Ionisation energy and band gap of films with (100) faces

We calculated the ionisation energy and band gap of 9 films with (100) faces. The method was PBE+D4. The program was CP2K 2026.2. The results are collected in the table below. The crystal structures were relaxed before these calculations. This was done with another method, PBEsol.

| crystal | crystal structure | film | ionisation energy (eV) | band gap (eV) |
|---|---|---|---|---|
| CsAg3S2(100) | C2/m | 7.3 Å | 4.070 | 1.0 |
| In5Sb2As3(100) | I-4m2 | 8.9 Å | 4.606 | 0.7 |
| AlGa4As5(100) | I-4 | 9.0 Å | 4.869 | 0.8 |
| Cd3Hg2Te5(100) | I-4m2 | 9.2 Å | 5.063 | 1.2 |
| In3AsP2(100) | I-4m2 | 4.2 Å | 5.273 | 1.7 |
| Al5As3P2(100) | Imm2 | 4.0 Å | 5.962 | 2.1 |
| Zn3SeS2(100) | Imm2 | 3.9 Å | 5.978 | 2.8 |
| CsSrBr3(100) | Pnma | 16.8 Å | 6.594 | 4.2 |
| SiO2(100) | Pna2_1 | 10.2 Å | 6.973 | 2.7 |

The ionisation energy is highest for SiO2(100). Its value is 6.973 eV. The ionisation energy is lowest for CsAg3S2(100). Its value is 4.070 eV. Now compare the ionisation energy with the band gap. Crystals with a higher ionisation energy mostly have a larger band gap as well. This is a tendency, not a strict rule. Be careful with this trend. For In5Sb2As3(100), the ionisation energy is 4.606 eV and the band gap is 0.7 eV. For CsAg3S2(100), the ionisation energy is 4.070 eV and the band gap is 1.0 eV. Here the higher ionisation energy comes with a band gap that is smaller.